### Films with (001) faces: band gap and ionisation energy

Using PBE in Quantum ESPRESSO, the band gap and ionisation energy were calculated for 15 films with (001) faces, and the results are tabulated below. Before the calculations, the structures were relaxed using PBEsol.

```
crystal	crystal structure	film	band gap (eV)	ionisation energy (eV)
Al2SiO5(001)	Cmcm	9.1 Å	5.2	7.91
CsCl(001)	rock salt	13.8 Å	4.7	5.79
HfO2(001)	P2_1/c	10.3 Å	3.8	7.05
OsSe2(001)	Pa-3	11.9 Å	0.2	4.77
LiAlO2(001)	P4_12_12	11.0 Å	3.9	6.30
SiGeO4(001)	P-42_1m	11.2 Å	1.0	6.40
CdS(001)	rock salt	5.4 Å	0.9	5.27
PbS(001)	rock salt	8.9 Å	0.9	4.36
In3Tl2I5(001)	–	12 Å, Tl at the surface	1.5	4.96
ZrO2(001)	P2_1/c	5.2 Å	4.0	7.08
LuN(001)	rock salt	9.4 Å	0.3	3.22
Zr3Si3S4O8(001)	–	8 Å, S at the surface	1.3	5.96
LiMgN(001)	Pnma	12.5 Å	0.5	2.83
GeO2(001)	rutile	4.3 Å	0.6	6.84
PdTe2(001)	Pa-3	6.6 Å	0.2	4.84
```

On the whole, the ionisation energy rises with the band gap. In3Tl2I5(001) and GeO2(001) run against this: In3Tl2I5(001) has the larger band gap (1.5 eV against 0.6 eV), yet its ionisation energy is lower, 4.96 eV against 6.84 eV. Similarly, CsCl(001) has a larger band gap than HfO2(001), at 4.7 eV compared with 3.8 eV, while its ionisation energy is lower, at 5.79 eV compared with 7.05 eV. The highest ionisation energy belongs to Al2SiO5(001) and the lowest ionisation energy to LiMgN(001).